For 12 films that contain carbon, the surface energy, work function and density of states near the Fermi level given below were calculated with r2SCAN in the unnamed plane-wave code.

```
crystal,crystal structure,film,surface energy (J/m²),work function (eV),DOS within 0.2 eV of the Fermi level (states/eV per atom)
TiTaC(11-20),P3m1,10.7 Å,3.2,3.4,0.72
Ta2Mo2CN(100),I-4m2,8.7 Å,2.2,4.0,0.70
TiWPC(11-20),R3m,6.3 Å,2.1,4.2,0.65
TiV2C2(11-20),R-3m,7.3 Å,3.5,3.6,0.59
Ta3CN2(010),Cm,5.9 Å,3.1,4.5,0.53
Nb2AlC(10-10),P6_3/mmc,13.4 Å,3.0,4.1,0.51
TaMoCN(11-20),P-6m2,10.8 Å,1.4,3.3,0.43
Ti6CN5(001),Cmmm,6.4 Å,1.4,2.8,0.39
TaC(110),rock salt,14.1 Å,3.4,4.0,0.36
ScIn3C3(11-20),P-6m2,7.6 Å,-0.2,3.7,0.34
TaNbC2(010),R-3m,9.4 Å,3.3,3.8,0.33
Si3SnC2(11-20),P3m1,7.0 Å,0.8,4.4,0.15
```

Across the table, the density of states near the Fermi level varies without evident dependence on the work function. Of the crystals listed, 4 contain titanium. Their work function averages 3.5 eV, that of the others 4.0 eV.